**Band gap, density and mean nearest-neighbour distance in a set of crystals that contain tin**

The following table gives calculated values for the band gap, density and mean nearest-neighbour distance of 10 crystals that contain tin. All values come from PBEsol+D3(BJ) calculations performed in VASP.

| crystal | structure | band gap (eV) | density (g/cm³) | mean nearest-neighbour distance (Å) |
|---|---|---|---|---|
| SiGeSn2O8 | Immm | 1.492 | 6.26 | 1.860 |
| SnO2 | R32 | 2.172 | 3.28 | 1.943 |
| ZnSnN2 | P-6m2 | 0.000 | 6.20 | 1.973 |
| ZnSnO3 | R3c | 1.286 | 6.92 | 2.001 |
| SnC | zinc blende | 0.832 | 6.87 | 2.173 |
| ZnCu2SnSe3S | Cm | 0.000 | 5.69 | 2.318 |
| Ge7Sn | Pmm2 | 0.000 | 5.45 | 2.467 |
| SnS2 | CdI2 type | 0.989 | 4.78 | 2.561 |
| Li2AuSn | F-43m | 0.000 | 8.62 | 2.742 |
| CsSnI3 | cubic perovskite | 0.000 | 4.81 | 3.260 |

Of all the entries, CsSnI3 shows the largest mean nearest-neighbour distance (3.260 Å) and SiGeSn2O8 the smallest (1.860 Å). A larger band gap is usually accompanied by a smaller mean nearest-neighbour distance in this table. An exception is SnS2 compared with ZnSnN2. Its band gap is larger: 0.989 eV versus 0.000 eV. Its mean nearest-neighbour distance is larger: 2.561 Å versus 1.973 Å.